For 8 nitrogen interstitials, we calculated the defect formation energy and maximum atomic spin moment with r2SCAN, using GPAW. The results are collected in the table below.

```
crystal,crystal structure,defect,defect formation energy (eV),max. spin moment of an atom (μB)
InAlN2,P3m1,"N interstitial, cell of 37 atoms",3.018,0.227
Na3BN2,P2_1/c,"N interstitial, cell of 25 atoms",2.515,0.203
NaH2N,Fddd,"N interstitial, cell of 33 atoms",1.643,0.196
Ge2SiN4,I-42d,"N interstitial, cell of 29 atoms",4.611,0.196
Si5Ge7N16,P1,"N interstitial, cell of 29 atoms",4.949,0.189
KH2N,P2_1/m,"N interstitial, cell of 33 atoms",1.646,0.179
Ti5SiN8,I-4,"N interstitial, cell of 29 atoms",2.019,0.132
Zr3Si3N8,R3,"N interstitial, cell of 29 atoms",3.005,0.053
```

The largest maximum atomic spin moment in the table belongs to the N interstitial in InAlN2 (0.227 μB), and the smallest to the N interstitial in Zr3Si3N8 (0.053 μB). For these crystals, knowing the maximum atomic spin moment says little about the defect formation energy. Taking only the 4 crystals that contain silicon, the mean maximum atomic spin moment comes to 0.143 μB. Over all other entries it is 0.201 μB.